Data set: surface energy, maximum atomic spin moment, work function and density of states near the Fermi level of films with (001) faces that contain nickel

This data set lists the surface energy, maximum atomic spin moment, work function and density of states near the Fermi level of 10 films with (001) faces that contain nickel, all calculated with PBEsol in GPAW.

```
crystal	crystal structure	film	surface energy (J/m²)	max. spin moment of an atom (μB)	work function (eV)	DOS within 0.2 eV of the Fermi level (states/eV per atom)
Ni2Cu2Ru(001)	C2/m	8.1 Å	2.1	0.76	4.53	1.104
FeNi(001)	Pmma	12.9 Å	2.4	2.80	4.62	0.802
Ni3Pt2(001)	C2/m	8.3 Å	2.5	0.82	4.92	1.627
MnFe2Ni3(001)	P2/m	6.1 Å	2.5	2.78	5.03	1.200
Ni(001)	fcc	3.5 Å	2.6	0.76	5.17	1.689
Fe2Ni(001)	Cmcm	6.8 Å	2.7	2.86	4.53	1.064
Ni4Pd(001)	C2/m	15.9 Å	2.8	0.83	4.76	1.678
CoNi(001)	Fd-3m	5.2 Å	2.9	1.86	4.97	1.457
Co4Ni(001)	Immm	18.3 Å	3.0	1.83	4.48	1.152
Co3Ni2(001)	C2/m	11.6 Å	3.0	1.78	4.60	1.182
```

Among the crystals listed, the largest work function belongs to Ni(001) (5.17 eV) and the smallest work function to Co4Ni(001) (4.48 eV). A larger work function mostly goes together with a higher density of states near the Fermi level in this set, with some exceptions. An example that runs the other way is FeNi(001), whose work function of 4.62 eV is larger than the 4.48 eV of Co4Ni(001), while its density of states near the Fermi level, 0.802 states/eV per atom, is lower than the 1.152 states/eV per atom found for Co4Ni(001). In addition, the data set shows MnFe2Ni3(001) with a larger work function than Ni4Pd(001) (5.03 eV and 4.76 eV, respectively), and MnFe2Ni3(001) still ends up with a lower density of states near the Fermi level, 1.200 states/eV per atom as opposed to 1.678 states/eV per atom. With work functions of 4.62 eV and 4.60 eV, FeNi(001) and Co3Ni2(001) are almost alike in this respect, yet their densities of states near the Fermi level differ clearly, at 0.802 states/eV per atom and 1.182 states/eV per atom.